Below are 9 crystals that contain rhodium. For each one, VASP 6.6.1 calculations at the PBEsol level give the volume per atom, formation energy and maximum atomic spin moment shown.

| crystal | volume per atom (Å³) | formation energy (eV/atom) | max. spin moment of an atom (μB) |
|---|---|---|---|
| Co2Rh3Ru (C2/m) | 12.50 | 0.10 | 1.156 |
| Co2Rh2Ru (I4/mmm) | 12.33 | 0.06 | 1.648 |
| CoNi3Rh (Imm2) | 11.15 | 0.04 | 1.780 |
| Ni2Pt2RhRu (C2) | 13.08 | 0.02 | 0.306 |
| Al4CoPtRh2 (Cmmm) | 13.00 | -0.93 | 0.250 |
| NiCuRh (Imm2) | 11.92 | 0.09 | 0.650 |
| Nd2FeRhO6 (P4/mmm) | 11.39 | -2.12 | 3.038 |
| CoNiRhRu (Pm) | 12.12 | 0.11 | 1.750 |
| NiRh2 (P-3m1) | 12.61 | 0.05 | 0.369 |

- The volume per atom ranges from 11.15 Å³ for CoNi3Rh up to 13.08 Å³ for Ni2Pt2RhRu.
- Sort the table by maximum atomic spin moment, and the volume per atom mostly decreases along it.
- Co2Rh2Ru does not fit this tendency: its maximum atomic spin moment is larger than that of NiCuRh (1.648 μB against 0.650 μB), yet its volume per atom is larger, 12.33 Å³ against 11.92 Å³.